The table lists the volume per atom, band gap and effective electron mass of 10 crystals that contain scandium, calculated with r2SCAN in VASP 6.6.1.

| crystal | volume per atom (Å³) | band gap (eV) | electron mass (mₑ) |
|---|---|---|---|
| ScAlN2 (Pca2_1) | 11.899 | 2.1 | 0.78 |
| YScTaNbO8 (P2) | 12.164 | 4.2 | 2.25 |
| Sc3Zn2InO8 (R-3m) | 12.171 | 3.5 | 0.36 |
| YScIn2N4 (C2/m) | 12.862 | 2.3 | 0.22 |
| YScO3 (R32) | 13.133 | 4.9 | 2.42 |
| LaLu5Sc2O12 (Cm) | 13.406 | 4.3 | 3.30 |
| Li2ScSbS4 (C2/m) | 19.121 | 1.3 | 0.87 |
| ScPS4 (I-4) | 24.250 | 1.9 | 1.38 |
| MgSc4ZnSe8 (F-43m) | 24.384 | 1.0 | 0.32 |
| K3ScCl4F2 (I4/mmm) | 36.307 | 4.9 | 2.86 |

In terms of volume per atom, K3ScCl4F2 comes top with 36.307 Å³ and ScAlN2 bottom with 11.899 Å³. The volume per atom shows no obvious dependence on the effective electron mass across the table. Averaged over the 4 crystals that contain oxygen, the volume per atom is 12.718 Å³, compared with 21.471 Å³ for the others.

Whether each of these crystals can actually be made is not settled by such calculations. Some are known only on paper.